**Computed values: maximum gap near the Fermi level and maximum atomic spin moment of point defects in crystals that contain magnesium**

This table holds calculated maximum gap near the Fermi level and maximum atomic spin moment for 9 point defects in crystals that contain magnesium. The method was PBE+D3(BJ), run in CP2K. The structures used here come from an earlier relaxation with PBEsol.

| crystal | crystal structure | defect | max. gap near the Fermi level (eV) | max. spin moment of an atom (μB) |
|---|---|---|---|---|
| MgF2 | rutile | O-doped, cell of 24 atoms | 4.38 | 0.96 |
| Mg2SiO4 | P-3m1 | 3.12% N | 3.00 | 0.85 |
| MgO | rock salt | F interstitial, cell of 33 atoms | 2.67 | 0.74 |
| MgZnSiO4 | Imma | Cu-doped, cell of 28 atoms | 1.04 | 0.73 |
| MgZn6CdO8 | Cm | N-doped, cell of 32 atoms | 0.62 | 0.55 |
| MgZnCdO3 | P3m1 | Cd vacancy, cell of 23 atoms | 1.38 | 0.29 |
| Mg3ZnO4 | R-3m | Zn vacancy, cell of 31 atoms | 3.57 | 0.26 |
| MgZnSn2O6 | R3 | Zn-on-Sn antisite (site 2 of 2), cell of 40 atoms | 1.66 | 0.23 |
| KMgF3 | cubic perovskite | K vacancy, cell of 34 atoms | 7.37 | 0.06 |

For O-doped MgF2, the maximum atomic spin moment is 0.96 μB. No other crystal here reaches that. At the other end stands the K vacancy in KMgF3, with 0.06 μB. Knowing the maximum atomic spin moment of a crystal in this table says little about its maximum gap near the Fermi level.